**Point defects in crystals that contain nitrogen: gap between filled and empty levels and maximum atomic spin moment**

This entry collects gap between filled and empty levels and maximum atomic spin moment for 7 point defects in crystals that contain nitrogen. None of the values is measured: I calculated all of them in SIESTA with PBE+D3(BJ). Before these calculations I relaxed the crystal structures with a different method, r2SCAN.

| crystal | crystal structure | defect | gap between filled and empty levels (eV) | max. spin moment of an atom (μB) |
|---|---|---|---|---|
| NaH2N | Fddd | H vacancy, cell of 31 atoms | 0.62 | 0.81 |
| Si5GeN8 | Pm | C-doped, cell of 42 atoms | 0.66 | 0.55 |
| SiGe2Sn3N8 | Imm2 | N interstitial, cell of 29 atoms | 0.00 | 0.52 |
| Al2InN3 | Cm | far pair of C dopants, cell of 36 atoms | 0.03 | 0.44 |
| Si3Ge3N8 | R3 | N vacancy (next to 1 Ge and 2 Si), cell of 27 atoms | 0.36 | 0.38 |
| LiNO3 | R-3c | N interstitial, cell of 31 atoms | 0.74 | 0.32 |
| Al5InN6 | P31m | Zn-doped, cell of 36 atoms | 0.00 | 0.31 |

Of the crystals listed, the H vacancy in NaH2N has the largest maximum atomic spin moment, 0.81 μB, and Zn-doped Al5InN6 the smallest, 0.31 μB. Between gap between filled and empty levels and maximum atomic spin moment there is no evident link in these data.